Crystals of space group P-62m compared by maximum zone-centre phonon frequency without LO shift and density

For 9 crystals of space group P-62m, we calculated the maximum zone-centre phonon frequency without LO shift and density with PBEsol in the unnamed code, and the results are listed in the table.

| crystal | max. phonon at Γ, no LO shift (cm⁻¹) | density (g/cm³) |
|---|---|---|
| CaF2 | 424 | 3.601 |
| Ti5Nb | 273 | 5.431 |
| ZnGaAu | 195 | 11.200 |
| Mo6As5P | 375 | 8.749 |
| TiTaSi | 498 | 9.241 |
| Ca2AsH3O6 | 3710 | 3.299 |
| Zr6GeBi2 | 282 | 8.696 |
| K5AgSe3 | 173 | 2.800 |
| RuMoSi | 458 | 9.020 |

The highest density in the table belongs to ZnGaAu, at 11.200 g/cm³, and the lowest to K5AgSe3, at 2.800 g/cm³. For this set of crystals, maximum zone-centre phonon frequency without LO shift and density appear to be unrelated.